For 8 crystals of four elements, the minimum direct gaps were computed at the PBEsol level with Quantum ESPRESSO. The results are collected in the table. The mean atomic mass is not a result of the calculations but follows directly from the formula.

\begin{tabular}{lrrr}
\hline
crystal & structure & minimum direct gap (eV) & mean atomic mass (u) \\
\hline
SrCa2PN & P4/mmm & 0.3 & 42.55 \\
Al3Ga2As4N & I-4m2 & 0.4 & 53.41 \\
CdCo2SnO6 & R3 & 0.8 & 44.50 \\
Li2TlCuO2 & I4mm & 0.9 & 52.30 \\
LiLaMo2O8 & I-4 & 3.5 & 38.81 \\
Rb2Al2Sb2O7 & P-3m1 & 3.6 & 44.65 \\
ScInB2O6 & R-3 & 4.4 & 27.74 \\
RbNaBi2F8 & P2/m & 4.5 & 56.53 \\
\hline
\end{tabular}

The values in the table give no indication of a clear link between the minimum direct gap and the mean atomic mass.